### Calculated maximum atomic spin moments of crystals that contain manganese

The 11 crystals that contain manganese in the table were treated with r2SCAN in VASP, and their maximum atomic spin moments are given as calculated. All structures were first relaxed with PBE+U and then used for these calculations. The mean atomic mass requires no calculation, since the formula alone fixes it.

```
crystal      structure  mean atomic mass (u)  max. spin moment of an atom (μB)
Mg2Mn3O8        Pmn2_1                  26.3                               2.9
V4Mn2O13          Fmmm                  27.5                               3.6
Ca2ScMnO5         Ima2                  28.9                               3.7
CaMnBO4           Ccc2                  24.3                               3.7
NaMn4O8           C2/m                  28.5                               3.8
Na5Mn7O16         P2/m                  27.0                               3.9
NaTi2Mn6O13        R-3                  29.8                               3.9
YMn3Pb2O8       P4/mmm                  56.9                               3.9
Mn5Fe2SbO12         Cm                  35.0                               4.1
Mn4GaHgO7     P6_3/mmc                  46.3                               4.5
Mn3HgOF6        P6_3mc                  45.0                               4.6
```

Among these crystals, the maximum atomic spin moment is largest for Mn3HgOF6 (4.6 μB) and smallest for Mg2Mn3O8 (2.9 μB). Ordered by maximum atomic spin moment, the crystals fall roughly into the same order of mean atomic mass. One departure from this trend concerns Na5Mn7O16 and Ca2ScMnO5. Although the maximum atomic spin moment of Na5Mn7O16 is larger (3.9 μB versus 3.7 μB), its mean atomic mass is lower (27.0 u versus 28.9 u).